Density and mean nearest-neighbour distance computed for crystals that contain carbon

Using UPET 0.3.1 at the PET-MAD-S 1.6 level, we obtain the density and mean nearest-neighbour distance for 10 crystals that contain carbon. The table below summarizes them. The column of mean atomic masses follows from the formulas and owes nothing to the calculations.

| crystal | density (g/cm³) | mean atomic mass (u) | mean nearest-neighbour distance (Å) |
|---|---|---|---|
| Zr3HfC4 (I4/mmm) | 8.0 | 63 | 2.346 |
| Hf3CN2 (C2/m) | 13.3 | 96 | 2.262 |
| Hf2Mo3C5 (R-3m) | 10.6 | 70 | 2.205 |
| WMo3C4 (Imm2) | 10.3 | 65 | 2.192 |
| Ta2VC3 (I4/mmm) | 11.8 | 75 | 2.138 |
| Cr4AlGaC2 (P-6m2) | 6.3 | 41 | 2.127 |
| V3WC4 (Pm-3m) | 8.5 | 48 | 2.112 |
| Nb3CN2 (Amm2) | 7.5 | 53 | 2.097 |
| LiC (Immm) | 1.3 | 9 | 1.731 |
| NaSeCN (R3m) | 2.4 | 32 | 1.693 |

The density spans a range from 1.3 g/cm³ for LiC to 13.3 g/cm³ for Hf3CN2. The table shows a general tendency for the mean atomic mass to rise as the density rises.

V3WC4 and Zr3HfC4 depart from the trend. With a density of 8.5 g/cm³, V3WC4 exceeds Zr3HfC4 (8.0 g/cm³), yet the mean atomic mass of V3WC4, 48 u, is lower than that of Zr3HfC4, 63 u. Density equals mean atomic mass over volume per atom. The atoms of Zr3HfC4 are heavier than those of V3WC4, but the volume per atom, 13.0 Å³ against 9.4 Å³, is larger still in proportion, and so Zr3HfC4 is the less dense crystal. A mean density of 10.6 g/cm³ characterizes the 3 crystals that contain hafnium, compared with 6.9 g/cm³ for the others.